# Calculated maximum shift of a host atom, defect formation energy and outward shift of the neighbours of point defects in crystals that contain phosphorus

Here are 8 point defects in crystals that contain phosphorus with their maximum shift of a host atom, defect formation energy and outward shift of the neighbours, all calculated with MACE-MPA-0 in MACE 0.3.16.

```
crystal     crystal structure                                             defect  max. shift of a host atom (Å)  defect formation energy (eV)  mean outward shift of neighbours (Å)
AlGa7P8                  P3m1  Al-on-Ga antisite (site 6 of 7), cell of 48 atoms                           0.01                          -0.4                                -0.001
Ga6Sb2AsP3                 C2   P-on-Ga antisite (site 2 of 3), cell of 48 atoms                           0.10                           1.8                                -0.047
GaIn4As2P3                R3m  Ga-on-In antisite (site 1 of 4), cell of 30 atoms                           0.13                          -0.2                                -0.132
B3PN2                    P3m1          B vacancy (next to 4 N), cell of 23 atoms                           0.20                           2.6                                 0.162
Al5As2P3                  R3m         Al vacancy (site 2 of 5), cell of 29 atoms                           0.41                           3.6                                -0.323
Al3GaAs3P                 R3m         As vacancy (site 2 of 3), cell of 31 atoms                           0.44                           3.4                                -0.312
AlInAsP                    Pm          P vacancy (site 1 of 3), cell of 23 atoms                           0.84                           2.8                                -0.176
Al5InAs5P                  Cm         As vacancy (site 1 of 5), cell of 35 atoms                           0.86                           2.8                                -0.341
```

The defect formation energy and the maximum shift of a host atom mostly go together. A higher defect formation energy usually comes with a larger maximum shift of a host atom. Compare the Al vacancy in Al5As2P3 with the As vacancy in Al5InAs5P. The defect formation energy is 3.6 eV for the Al vacancy in Al5As2P3 and 2.8 eV for the As vacancy in Al5InAs5P. The maximum shift of a host atom is 0.41 Å and 0.86 Å. So the Al vacancy in Al5As2P3 has the higher defect formation energy and yet the smaller maximum shift of a host atom. Of all the crystals here, the Al vacancy in Al5As2P3 comes out with the highest defect formation energy (3.6 eV), while the Al-on-Ga antisite in AlGa7P8 has the lowest (-0.4 eV). The mean defect formation energy is 1.1 eV among the crystals that contain gallium (there are 4) and 3.0 eV among the others. The defects are neutral, and their energies refer to atoms exchanged with the pure elements.